**Calculated Fermi velocity and density of states near the Fermi level of crystals of three elements**

The table below holds 13 crystals of three elements. Its columns give the Fermi velocity and density of states near the Fermi level. The values come from calculations with PBEsol in FLEUR. These calculations use structures that were relaxed with r2SCAN. The column for mean atomic mass comes from the chemical formula alone.

| crystal | structure | mean Fermi velocity (×10⁵ m/s) | DOS within 0.2 eV of the Fermi level (states/eV per atom) | mean atomic mass (u) |
|---|---|---|---|---|
| CuAgSn | I4mm | 10.406 | 0.29 | 96.71 |
| Li2GaAu | F-43m | 10.350 | 0.30 | 70.14 |
| Al2TeS | P4/mmm | 8.444 | 0.35 | 53.41 |
| ZrTaC2 | R-3m | 7.149 | 0.29 | 74.05 |
| Li2CuSb | Heusler | 6.409 | 0.33 | 49.80 |
| Ni2SiGe | Heusler | 6.386 | 0.40 | 54.53 |
| CoPtSi | half-Heusler | 5.605 | 0.52 | 94.03 |
| TiVN2 | R-3m | 4.688 | 0.55 | 31.71 |
| Sc2AsTe | R-3m | 4.658 | 0.47 | 73.11 |
| ZrNbPt2 | Amm2 | 3.736 | 0.58 | 143.57 |
| Fe2CoGe | F-43m | 3.572 | 0.53 | 60.81 |
| Al2CoRh | P4/mmm | 3.539 | 0.36 | 53.95 |
| LiMoSe2 | R-3m | 3.142 | 0.77 | 65.21 |

The density of states near the Fermi level and the Fermi velocity tend to move in opposite directions. A higher density of states near the Fermi level mostly comes with a lower Fermi velocity. Compare TiVN2 with Al2CoRh. The density of states near the Fermi level of TiVN2 is higher, 0.55 states/eV per atom against 0.36 states/eV per atom. But the Fermi velocity of TiVN2 is higher, 4.688 ×10⁵ m/s against 3.539 ×10⁵ m/s.